Crystals of space group P6_3mc: mean nearest-neighbour distance, maximum zone-centre phonon frequency without LO shift and minimum optical phonon frequency

So what we're looking at is mean nearest-neighbour distance, maximum zone-centre phonon frequency without LO shift and minimum optical phonon frequency for 9 crystals of space group P6_3mc, all calculated with PBE in Quantum ESPRESSO 7.5.

| crystal | mean nearest-neighbour distance (Å) | max. phonon at Γ, no LO shift (cm⁻¹) | min. optical phonon at Γ (cm⁻¹) |
|---|---|---|---|
| ZnTe | 2.6736 | 189 | 33 |
| BaIn2SbP | 2.9036 | 223 | 27 |
| CdS | 2.5699 | 281 | 35 |
| HfC | 2.1605 | 650 | 71 |
| TaSiC2 | 1.9693 | 712 | 56 |
| TiSi2C3 | 1.9211 | 844 | 58 |
| ZrSi2C3 | 1.9468 | 846 | −39 |
| GeSiC2 | 1.9198 | 860 | 126 |
| PH4F | 1.4965 | 2173 | 33 |

A crystal with a higher maximum zone-centre phonon frequency without LO shift here usually has a smaller mean nearest-neighbour distance, though it isn't a strict rule. If you compare BaIn2SbP with ZnTe, it goes against the trend. BaIn2SbP has the higher maximum zone-centre phonon frequency without LO shift (223 cm⁻¹ against 189 cm⁻¹), and still its mean nearest-neighbour distance (2.9036 Å) is larger than that of ZnTe (2.6736 Å). The mean nearest-neighbour distance spans from 1.4965 Å for PH4F up to 2.9036 Å for BaIn2SbP. The table lists imaginary phonon frequencies as negative numbers. So wherever a negative value shows up, the structure is not stable in this form.